Crystals of space group R-3 that contain oxygen: minimum optical phonon frequency, longitudinal speed of sound and elastic constant C13

Collected here are 11 crystals of space group R-3 that contain oxygen together with their minimum optical phonon frequency, longitudinal speed of sound and elastic constant C13, as calculated in SevenNet 0.13.0 with SevenNet-l3i5. The column with the mean atomic mass comes from the formula of each crystal, not from the calculations.

| crystal | min. optical phonon at Γ (cm⁻¹) | longitudinal speed of sound (km/s) | mean atomic mass (u) | C13 (GPa) |
|---|---|---|---|---|
| ScAlO3 | 219.7 | 8.988 | 24.0 | 110.2 |
| CaSc2SnO6 | 142.4 | 7.031 | 34.5 | 60.0 |
| ScInO3 | 131.7 | 6.721 | 41.6 | 107.5 |
| Al3InO6 | 124.8 | 8.049 | 29.2 | 63.1 |
| Li2NbBiO6 | 112.2 | 5.958 | 41.2 | 87.4 |
| HfNiO3 | 110.1 | 5.472 | 57.0 | 107.3 |
| Na2Ca6BiSbO12 | 102.7 | 5.552 | 36.8 | 41.6 |
| Na2TaSbO6 | 73.8 | 6.270 | 44.5 | 87.1 |
| La2HfPbO6 | 68.1 | 4.436 | 76.0 | 46.5 |
| La2ZrPbO6 | 67.4 | 4.575 | 67.2 | 41.8 |
| La2TiPbO6 | 62.6 | 4.474 | 62.9 | 36.6 |

Crystals with a higher mean atomic mass tend to have a lower longitudinal speed of sound. One exception is ScInO3, which has a higher mean atomic mass than Na2Ca6BiSbO12 (41.6 u against 36.8 u) but a higher longitudinal speed of sound (6.721 km/s against 5.552 km/s).